Volume per atom, minimum optical phonon frequency and maximum zone-centre phonon frequency without LO shift of crystals that contain aluminium

The values in the table are computed ones: the volume per atom, minimum optical phonon frequency and maximum zone-centre phonon frequency without LO shift of 9 crystals that contain aluminium, from PBE runs in GPAW.

```
crystal,structure,volume per atom (Å³),min. optical phonon at Γ (cm⁻¹),"max. phonon at Γ, no LO shift (cm⁻¹)"
AlAg,Pmmn,16.85,90.6,278.27
Al3Ag,P4/mmm,16.79,67.5,282.72
Al2GaSb3,P3m1,30.00,43.0,314.53
TaMnAlCo,F-43m,13.16,200.3,325.53
AlGaSbAs,Pmm2,26.79,67.8,332.36
Ga3AlAs4,Amm2,23.88,58.4,350.33
Al3Rh,Cu3Au type,14.62,128.4,353.98
AlTlAsP,R3m,25.74,53.4,354.65
Ba2TaAlO6,P4/mmm,13.26,99.1,672.63
```

- Crystals with a higher minimum optical phonon frequency tend to have a smaller volume per atom, though this is not a strict rule.
- An example that breaks the trend is AlGaSbAs, which has a higher minimum optical phonon frequency than Ga3AlAs4 (67.8 cm⁻¹ and 58.4 cm⁻¹) but a volume per atom that is larger (26.79 Å³ and 23.88 Å³).
- TaMnAlCo has the highest minimum optical phonon frequency in the table, at 200.3 cm⁻¹, and Al2GaSb3 has the lowest minimum optical phonon frequency, at 43.0 cm⁻¹.
- Averaged over the 3 crystals that contain gallium, the minimum optical phonon frequency is 56.4 cm⁻¹. For the remaining crystals the average is 106.5 cm⁻¹.

Measured volumes are usually slightly smaller than those from PBE, and measured densities correspondingly slightly higher.